# Crystals of space group P-3m1 and their calculated density, bulk modulus and Poisson's ratio

Using SevenNet-l3i5+D3(BJ) in SevenNet, we obtain the density, bulk modulus and Poisson's ratio of 11 crystals of space group P-3m1. The table below lists the results.

| crystal | density (g/cm³) | bulk modulus (GPa) | Poisson's ratio |
|---|---|---|---|
| YGa2InO6 | 5.99 | 166.4 | 0.3177 |
| AlInCu2O4 | 5.83 | 151.2 | 0.3548 |
| Mg2GeO4 | 3.97 | 115.8 | 0.2644 |
| CaMg2N2 | 2.99 | 114.3 | 0.2295 |
| CaMg2As2 | 3.49 | 57.2 | 0.2613 |
| TiSnS4 | 4.04 | 47.6 | 0.2541 |
| Mg3Bi2 | 5.92 | 46.5 | 0.4010 |
| CaMg2Sb2 | 4.01 | 43.6 | 0.2982 |
| ZrTiS4 | 3.69 | 41.5 | 0.2134 |
| CaMg2Bi2 | 5.75 | 39.6 | 0.3319 |
| Zn2Al2Se5 | 4.82 | 37.7 | 0.2995 |

In most cases, a crystal with a higher density also has a higher Poisson's ratio. Compared with AlInCu2O4, YGa2InO6 has a higher density, 5.99 g/cm³ against 5.83 g/cm³, but a Poisson's ratio that is lower, 0.3177 against 0.3548. Likewise, TiSnS4 has a higher density than Mg2GeO4 (4.04 g/cm³ versus 3.97 g/cm³) and still has a Poisson's ratio that is lower, with 0.2541 against 0.2644.